The table lists the formation energy, density and volume per atom of 14 crystals of space group P-3m1, which we calculate with PBEsol in the unnamed plane-wave code.

```
crystal     formation energy (eV/atom)  density (g/cm³)  volume per atom (Å³)
SnPb2S3                        -0.5287              7.0                25.019
HfNb2                           0.0787             10.8                18.649
Ag3Pd2                          0.1853             10.0                17.797
In3Au2                         -0.1747             10.8                22.622
KPrH2                          -0.1719              4.3                17.423
HfAu2PbO4                      -1.2220             10.8                16.173
TiAl                           -0.1549              3.8                16.437
ThHf3Pd12                      -0.8869             13.2                16.101
Ti3V3Al2C4                     -0.7319              4.8                11.487
AlGaCu2O4                      -1.7369              5.7                10.398
Ba3ZrNb2O9                     -3.0949              6.7                13.862
Zn2SnS3                        -0.5016              5.3                18.188
LaYMn2O6                       -2.6091              5.5                13.080
BaSr2Ti3O9                     -3.2419              5.5                12.031
```

SnPb2S3 has the largest volume per atom in the table (25.019 Å³), and AlGaCu2O4 has the smallest volume per atom (10.398 Å³). The formation energy mostly increases along with the volume per atom: a larger volume per atom usually comes with a higher formation energy. The tendency does not hold for SnPb2S3 and Ag3Pd2. With a volume per atom of 25.019 Å³, SnPb2S3 exceeds Ag3Pd2 (17.797 Å³) in this respect, but its formation energy of -0.5287 eV/atom is lower than that of Ag3Pd2, which is 0.1853 eV/atom. Crystals that contain oxygen, 5 in number, reach a mean volume per atom of 13.109 Å³, while the others reach 18.191 Å³.